Quantum ESPRESSO 7.5 calculations at the PBEsol level gave the density and volume per atom of the 11 crystals of four elements listed here. The mean atomic mass is not a calculated result but follows from the formula.

```json
[
  {"crystal": "MgHg2SeS2 (P3m1)", "mean atomic mass (u)": 94.76, "density (g/cm³)": 6.145, "volume per atom (Å³)": 25.608},
  {"crystal": "Al2GaInSb4 (Pmm2)", "mean atomic mass (u)": 90.69, "density (g/cm³)": 4.981, "volume per atom (Å³)": 30.238},
  {"crystal": "ScZn2Te3F (P-6m2)", "mean atomic mass (u)": 82.50, "density (g/cm³)": 6.640, "volume per atom (Å³)": 20.632},
  {"crystal": "Ag2PdPbO4 (I-4m2)", "mean atomic mass (u)": 74.17, "density (g/cm³)": 9.191, "volume per atom (Å³)": 13.400},
  {"crystal": "LaTiSe2N (I2_12_12_1)", "mean atomic mass (u)": 71.75, "density (g/cm³)": 6.154, "volume per atom (Å³)": 19.358},
  {"crystal": "Sr2SnPbO6 (P4/mmm)", "mean atomic mass (u)": 59.71, "density (g/cm³)": 6.973, "volume per atom (Å³)": 14.220},
  {"crystal": "Y3ScIn2N6 (Pmmm)", "mean atomic mass (u)": 52.11, "density (g/cm³)": 6.514, "volume per atom (Å³)": 13.285},
  {"crystal": "Nb2WMoO8 (Pmmm)", "mean atomic mass (u)": 49.47, "density (g/cm³)": 7.275, "volume per atom (Å³)": 11.291},
  {"crystal": "NaTi2BiO6 (C2/m)", "mean atomic mass (u)": 42.37, "density (g/cm³)": 4.634, "volume per atom (Å³)": 15.184},
  {"crystal": "Mg2HfTiO6 (P4/mmm)", "mean atomic mass (u)": 37.10, "density (g/cm³)": 5.077, "volume per atom (Å³)": 12.134},
  {"crystal": "Ti4Al2PC (P-3m1)", "mean atomic mass (u)": 36.05, "density (g/cm³)": 4.016, "volume per atom (Å³)": 14.907}
]
```

The volume per atom is largest for Al2GaInSb4 (30.238 Å³) and smallest for Nb2WMoO8 (11.291 Å³). Volume per atom and mean atomic mass mostly rise together here. NaTi2BiO6 runs against this: its volume per atom is larger than that of Ag2PdPbO4 (15.184 Å³ against 13.400 Å³), but its mean atomic mass is lower (42.37 u against 74.17 u). The 5 crystals that contain oxygen have a mean volume per atom of 13.246 Å³, the others one of 20.671 Å³.